I calculated the minimum direct gaps of 9 crystals of three elements with G0W0@PBE in VASP, and the table below lists the results. The crystal structures had been relaxed with PBE+D3(BJ) before these calculations. Unlike the other columns, the mean atomic mass is not computed but read off the formula.

```
crystal,mean atomic mass (u),minimum direct gap (eV)
MgSnO3 (P4mm),38.2,2.573
SnSeS (P1),76.6,1.508
Al2SeS (P2_1/m),41.2,2.712
MoAsBr (R3m),83.6,1.170
AlGaO3 (R3m),28.9,3.872
Pt2SnS6 (P-31m),77.9,1.717
WSeS (P6_3mc),98.3,2.184
LiCuBr2 (P-4m2),57.6,3.124
PtSnS4 (C2/m),73.7,2.029
```

I get the smallest minimum direct gap for MoAsBr (1.170 eV) and the largest minimum direct gap for AlGaO3 (3.872 eV). On the whole the minimum direct gap falls as the mean atomic mass rises, with some exceptions. WSeS and SnSeS do not fit the trend: mean atomic mass 98.3 u against 76.6 u, yet minimum direct gap 2.184 eV against 1.508 eV, so the minimum direct gap of WSeS is larger.